Below are 6 crystals of two elements with their minimum direct gaps. The values come from calculations with PBEsol+D3(BJ), run in SIESTA. The geometries come from an earlier relaxation with PBE+D3(BJ). The mean atomic mass needs no calculation. The formula alone fixes it.

| crystal | minimum direct gap (eV) | mean atomic mass (u) |
|---|---|---|
| GaSe (P-6m2) | 0.74 | 74.3 |
| CuI (P3m1) | 1.86 | 95.2 |
| Sb2Se3 (Pnma) | 0.83 | 96.1 |
| InSe (R3m) | 0.26 | 96.9 |
| InTe (R3m) | 0.18 | 121.2 |
| Tl2O (R-3m) | 0.32 | 141.6 |

The minimum direct gap is largest for CuI (1.86 eV) and smallest for InTe (0.18 eV). In general, the larger the minimum direct gap, the lower the mean atomic mass. CuI and GaSe go against this. The minimum direct gap of CuI is larger, 1.86 eV against 0.74 eV. Yet its mean atomic mass is higher, 95.2 u against 74.3 u.